# Computed band gaps in crystals of space group P3m1

The values in this table were calculated, not taken from elsewhere: band gaps for 9 crystals of space group P3m1, from PBE runs in FLEUR. I used structures that had been relaxed beforehand with PBE+D3(BJ). Unlike the other columns, the mean atomic mass came from the formula alone.

| crystal | band gap (eV) | mean atomic mass (u) |
|---|---|---|
| CdI2 | 2.218 | 122.1 |
| VSnSeS3 | 0.000 | 57.5 |
| PtSeS | 0.000 | 102.0 |
| Mo4Se7S | 0.579 | 80.7 |
| AlGaTeSe | 0.696 | 75.8 |
| ReMoTe2S2 | 0.000 | 100.2 |
| Ga3InTeSe3 | 0.000 | 86.1 |
| ZrHfSe2S2 | 0.439 | 82.0 |
| HfSeS | 0.535 | 96.5 |

I could not see any clear link between the band gap and the mean atomic mass in these results.